## Calculated distance to the site's neighbours and change in volume per atom of point defects in crystals that contain silicon

None of the numbers below were measured. The distance to the site's neighbours and change in volume per atom of these 11 point defects in crystals that contain silicon were calculated with PBEsol in the unnamed code.

| crystal | crystal structure | defect | mean distance to neighbours (Å) | change in volume (%) |
|---|---|---|---|---|
| LiAlSi | P4/nmm | 6.25% Cd | 2.8569 | 0.6 |
| SiGeO4 | Cmmm | N-doped, cell of 24 atoms | 1.8560 | 1.0 |
| ZnCu2SiSe4 | Pmn2_1 | Cd-doped, cell of 32 atoms | 2.6211 | 1.5 |
| Ni3PtSi4 | Pm | Co-doped, cell of 32 atoms | 2.4586 | −0.3 |
| MoSi7C8 | R3m | 12.5% N | 1.8890 | −0.9 |
| Ag2HgSiTe2Se2 | C2 | Zn-doped, cell of 32 atoms | 2.6238 | −1.1 |
| CaSi2 | R-3m | Ge-doped, −1.2% biaxial strain in the (0001) plane, cell of 48 atoms | 2.4352 | 0.0 |
| Si | Cmcm | 2.78% Be | 2.2443 | −1.5 |
| Nb2Si3C5 | P3m1 | 16.7% Sb | 2.4074 | 10.2 |
| TiNb2MoSi8 | C222 | 12.5% Bi | 2.9780 | 8.6 |
| CoSi2 | fluorite | Al-doped, cell of 24 atoms | 2.3591 | 1.0 |

In this table, change in volume per atom and distance to the site's neighbours show no clear connection. Of all the crystals here, TiNb2MoSi8 with 12.5% Bi has the largest distance to the site's neighbours (2.9780 Å) and N-doped SiGeO4 the smallest (1.8560 Å).